Calculated defect formation energy and gap between filled and empty levels of point defects in crystals that contain hafnium

The table holds calculated defect formation energy and gap between filled and empty levels for 8 point defects in crystals that contain hafnium. The method was PBE+D3(BJ), and the program was VASP 6.6.1.

```
crystal    crystal structure                                                                     defect  defect formation energy (eV)  gap between filled and empty levels (eV)
ZrHf3S8                P-3m1                                  S vacancy (site 2 of 4), cell of 35 atoms                          4.07                                     0.000
Hf2Se3S                 P3m1                                 Se vacancy (site 6 of 6), cell of 35 atoms                          3.65                                     0.000
HfPtS4                  P2/m  S interstitial, +1.6% biaxial strain in the (100) plane, cell of 25 atoms                          2.38                                     0.000
ZrHfBr8                   P2                                          Br interstitial, cell of 31 atoms                          0.87                                     0.513
ZrHfSe4                P-3m1                                        Hf-on-Zr antisite, cell of 24 atoms                          0.02                                     0.122
ZrHf2Se6                 R-3                                          Zr interstitial, cell of 37 atoms                         -1.48                                     0.000
HfS2               CdI2 type  Hf interstitial, −3% biaxial strain in the (0001) plane, cell of 28 atoms                         -1.56                                     0.000
HfPtSnSe6               P3m1                                        Hf-on-Pt antisite, cell of 36 atoms                         -1.89                                     0.000
```

Is the gap between filled and empty levels related to the defect formation energy here? The table shows no clear link. Each defect is neutral. Its energy assumes that atoms are exchanged with the pure elements.